### Computed band gaps for crystals of space group Cm

Calculated with PBEsol in VASP, the band gaps of 8 crystals of space group Cm are summarized in the following table. For the geometries, we relied on an earlier relaxation with PBE. The mean atomic mass is not a calculated quantity but follows directly from the chemical formula.

| crystal | mean atomic mass (u) | band gap (eV) |
|---|---|---|
| Bi3Sb | 187.17 | 0.00 |
| Ge3Sn5 | 101.43 | 0.00 |
| ZnCdSn2O4 | 59.90 | 0.99 |
| GaIn3N4 | 58.78 | 0.00 |
| In2SiGeO7 | 40.21 | 2.17 |
| HfTi2Si3C6 | 35.88 | 1.14 |
| Ga2SiGeO7 | 32.01 | 2.43 |
| Al2SiGeO7 | 24.24 | 3.42 |

Across the table, mean atomic mass and band gap broadly move in opposite directions. For ZnCdSn2O4 and GaIn3N4, the trend does not hold: the mean atomic mass is 59.90 u for ZnCdSn2O4 and 58.78 u for GaIn3N4, whereas the band gap is 0.99 eV and 0.00 eV, respectively, so the band gap of ZnCdSn2O4 is larger. The 4 crystals that contain silicon have a mean band gap of 2.29 eV, compared with 0.25 eV for the rest. As is usual for PBEsol, the calculated band gaps tend to be smaller than those measured. It should be kept in mind that calculations of this kind say nothing about whether all of these crystals can be made. Several exist only on paper.